**Density, volume per atom and density of states near the Fermi level of crystals of space group P3m1**

In this section I turn to 11 crystals of space group P3m1. Their density, volume per atom and density of states near the Fermi level, as listed below, come from calculations with PBEsol that I carried out in VASP 6.6.1. I have included the mean atomic mass for reference. It is taken from the formula, not computed.

```
crystal,mean atomic mass (u),density (g/cm³),volume per atom (Å³),DOS within 0.2 eV of the Fermi level (states/eV per atom)
AgHgI2,140.6,6.2,37.86,0.935
AlAuTe2,119.8,6.6,30.24,0.273
NiPtRh2,114.9,14.3,13.31,1.925
AlW,105.4,11.2,15.58,0.690
In3Sb2N,100.3,6.0,27.55,0.276
NiPtGe3,94.3,9.7,16.08,0.483
Ti2Ta3Sn2C3,91.2,8.8,17.26,0.778
TiTa2MoC2,88.3,11.3,13.00,0.577
Hf3V3C4,73.6,9.8,12.51,0.513
MgCdCu2O4,41.0,5.7,12.01,0.487
Ti3GaN4,33.7,4.7,11.80,0.604
```

No crystal in the table exceeds AgHgI2 in volume per atom (37.86 Å³), and none falls below Ti3GaN4 (11.80 Å³). A higher mean atomic mass goes, in most cases, with a larger volume per atom. A counterexample: NiPtRh2 (mean atomic mass 114.9 u, volume per atom 13.31 Å³) and Ti2Ta3Sn2C3 (mean atomic mass 91.2 u, volume per atom 17.26 Å³). The mean atomic mass of NiPtRh2 is higher, yet its volume per atom is smaller.